Crystals of space group I-4 and their band gap and lattice parameter c

Calculations with BEEF-vdW, run in VASP 6.6.1, provide the band gap and lattice parameter c of the 18 crystals of space group I-4 listed below.

\begin{tabular}{lrr}
\hline
crystal & band gap (eV) & c (Å) \\
\hline
MgBePb2As4 & 0.0 & 12.2864 \\
Al2CuAgTe4 & 1.0 & 12.2582 \\
ZnCu2GeTe4 & 0.0 & 12.2345 \\
AlAgPbTe4 & 0.0 & 12.2258 \\
ZrAlAgTe4 & 0.9 & 12.1686 \\
MgCdPb2P4 & 0.0 & 12.1067 \\
AlAgSnTe4 & 0.7 & 12.0211 \\
TiAlAgTe4 & 0.7 & 11.8995 \\
MgCdSn2P4 & 0.8 & 11.6844 \\
MgCuAgSiSe4 & 0.7 & 11.5823 \\
Hg2GeSnP4 & 0.0 & 11.4404 \\
MgBeGe2As4 & 0.5 & 11.3825 \\
MgBeSi2As4 & 1.2 & 11.0231 \\
MgCdGe2P4 & 1.2 & 10.8794 \\
HfGe2SnO8 & 2.1 & 10.8289 \\
HfTiGe2O8 & 2.6 & 10.5825 \\
MgCdSi2P4 & 1.7 & 10.4175 \\
ZnBeGe2N4 & 2.3 & 8.7556 \\
\hline
\end{tabular}

As a rule, those crystals whose band gap is larger have a lattice parameter c that is smaller. An exception is Al2CuAgTe4 compared with Hg2GeSnP4. Its band gap is larger: 1.0 eV versus 0.0 eV. Its lattice parameter c is larger: 12.2582 Å versus 11.4404 Å.